Calculations with PBEsol in VASP gave the electron affinity and band gap of the 6 films with (010) faces listed here. Before these calculations, the structures had been relaxed with LDA.

```
crystal          crystal structure              film  electron affinity (eV)  band gap (eV)
LaYSc2O6(010)                   Cm             6.8 Å                   1.673          2.751
Si2Ge3Sn(010)                 Imm2  18.0 Å, H-capped                   3.694          0.386
BiSeI(010)                    Pnma             6.3 Å                   4.189          1.197
Bi3SbTe4S2(010)                 Cm             8.5 Å                   4.216          0.406
AlIn3As4(010)                   Cm            10.5 Å                   4.234          0.755
NbAlO4(010)                   Cmmm             9.7 Å                   5.600          1.457
```

In these results, band gap and electron affinity did not appear to be related in any clear way. At 5.600 eV, NbAlO4(010) showed the largest electron affinity of the table. LaYSc2O6(010) showed the smallest electron affinity, at 1.673 eV.